## Table of density, formation energy and mean nearest-neighbour distance for crystals that contain nickel

Using VASP 6.6.1 with LAK, I obtained density, formation energy and mean nearest-neighbour distance for 10 crystals that contain nickel. These are listed in the table. The column with the mean atomic mass comes from the formulas, not from the calculations.

| crystal | structure | mean atomic mass (u) | density (g/cm³) | formation energy (eV/atom) | mean nearest-neighbour distance (Å) |
|---|---|---|---|---|---|
| HfAlNi | P-62m | 88 | 9.2 | -0.626 | 2.575 |
| AlNi | CsCl type | 43 | 5.9 | -0.615 | 2.505 |
| Al4Ni3Ag | Cmmm | 49 | 6.1 | -0.406 | 2.559 |
| Al6Ni2Ru | P-3m1 | 42 | 4.4 | -0.337 | 2.462 |
| ZrNiSi2 | P4/mmm | 52 | 5.8 | -0.318 | 2.733 |
| NiPdSi2 | Pmc2_1 | 55 | 6.7 | -0.305 | 2.353 |
| NiPd2RuGe2 | P-4m2 | 86 | 9.4 | -0.275 | 2.457 |
| VNiSi | half-Heusler | 46 | 5.5 | -0.263 | 2.382 |
| Ni5SiAs | P4/mmm | 57 | 7.8 | -0.258 | 2.399 |
| Ni5GeAs | P4/mmm | 63 | 8.4 | -0.172 | 2.409 |

The formation energy and the mean nearest-neighbour distance tend to move in opposite directions: a higher formation energy usually comes with a smaller mean nearest-neighbour distance. This does not hold for ZrNiSi2 and AlNi. Although ZrNiSi2 has the higher formation energy (-0.318 eV/atom against -0.615 eV/atom), its mean nearest-neighbour distance of 2.733 Å is larger than that of AlNi, 2.505 Å. I record a further deviation for Ni5GeAs relative to NiPdSi2: the formation energy of Ni5GeAs (-0.172 eV/atom) is higher than that of NiPdSi2 (-0.305 eV/atom), whereas the mean nearest-neighbour distance of Ni5GeAs (2.409 Å) is larger than that of NiPdSi2 (2.353 Å). I find the highest formation energy for Ni5GeAs (-0.172 eV/atom) and the lowest for HfAlNi (-0.626 eV/atom). The mean formation energy is -0.496 eV/atom for the 4 crystals that contain aluminium and -0.265 eV/atom for those that do not.